# Point defects in crystals that contain nitrogen: outward shift of the neighbours, defect formation energy and maximum shift of a host atom

For 8 point defects in crystals that contain nitrogen I calculated the outward shift of the neighbours, defect formation energy and maximum shift of a host atom with PET-OMat-S, using UPET, and collected the results in the table below.

| crystal | crystal structure | defect | mean outward shift of neighbours (Å) | defect formation energy (eV) | max. shift of a host atom (Å) |
|---|---|---|---|---|---|
| Sn3N4 | P6_3/m | N vacancy (site 2 of 2), cell of 27 atoms | −0.091 | 0.80 | 0.1 |
| GaIn3N4 | P-43m | In-on-Ga antisite, cell of 32 atoms | 0.168 | 0.97 | 0.2 |
| BC2N | Pmm2 | B-on-C antisite (next to 2 C and 2 N), cell of 32 atoms | 0.053 | −1.01 | 0.1 |
| Ga2InN3 | P3m1 | N vacancy (site 2 of 6), cell of 35 atoms | −0.002 | 2.77 | 0.1 |
| Si3Ge3N8 | P-6 | Ge-on-Si antisite, cell of 28 atoms | 0.082 | 2.50 | 0.1 |
| SiGe2Sn3N8 | C2/m | Si-on-Sn antisite (6-fold site), cell of 28 atoms | −0.177 | −2.56 | 0.2 |
| B2AsN | Pm | N-on-As antisite (site 1 of 3), cell of 24 atoms | −0.110 | −2.29 | 0.4 |
| YScAlN3 | Cm | N vacancy (next to 3 Al, 2 Sc and 1 Y), cell of 23 atoms | 0.085 | 3.33 | 0.2 |

If you sort by defect formation energy, the N vacancy in YScAlN3 comes out on top with 3.33 eV and the Si-on-Sn antisite in SiGe2Sn3N8 at the bottom with −2.56 eV. On the whole, outward shift of the neighbours and defect formation energy rise together here. Where the outward shift of the neighbours is larger, the defect formation energy is usually higher as well. Compare the In-on-Ga antisite in GaIn3N4 with the N vacancy in Ga2InN3. Although the In-on-Ga antisite in GaIn3N4 has the larger outward shift of the neighbours, 0.168 Å against −0.002 Å, its defect formation energy of 0.97 eV is lower than that of the N vacancy in Ga2InN3, 2.77 eV.

Note on conventions: neutral defects only, and energies relative to the pure elements as the source or sink of atoms.